Effective electron mass and formation energy of crystals of space group Cm that contain nitrogen, calculated values

This brief covers 12 crystals of space group Cm that contain nitrogen. Their effective electron mass and formation energy, as listed in the table, were calculated with PBEsol in VASP.

| crystal | electron mass (mₑ) | formation energy (eV/atom) |
|---|---|---|
| Al5InN6 | 0.28 | −1.2286 |
| ScAlGa3InN6 | 0.20 | −0.7849 |
| Sc3AlGaBN6 | 0.67 | −1.2405 |
| Sc5AlN6 | 0.41 | −1.8100 |
| Al3Ga2In3N8 | 0.14 | −0.6603 |
| Al3Ga3InN7 | 0.21 | −0.8829 |
| Al4Ga3InN8 | 0.23 | −0.9585 |
| AlGa3InN5 | 0.26 | −0.2895 |
| AlInB2N4 | 0.29 | −0.6498 |
| Hf3Ti3N4O6 | 0.98 | −2.6585 |
| Sc2Al3BN6 | 1.27 | −1.3537 |
| Y3Ga3In2N8 | 0.16 | −0.6576 |

A larger effective electron mass is, for the most part, accompanied by a lower formation energy. AlInB2N4 and Al3Ga3InN7 run against this tendency. The effective electron mass of AlInB2N4 is larger (0.29 mₑ against 0.21 mₑ), yet its formation energy is higher (−0.6498 eV/atom against −0.8829 eV/atom). Among the crystals listed, AlGa3InN5 has the highest formation energy (−0.2895 eV/atom) and Hf3Ti3N4O6 the lowest (−2.6585 eV/atom). The 8 crystals that contain indium have a mean formation energy of −0.7640 eV/atom, compared with −1.7657 eV/atom for the rest.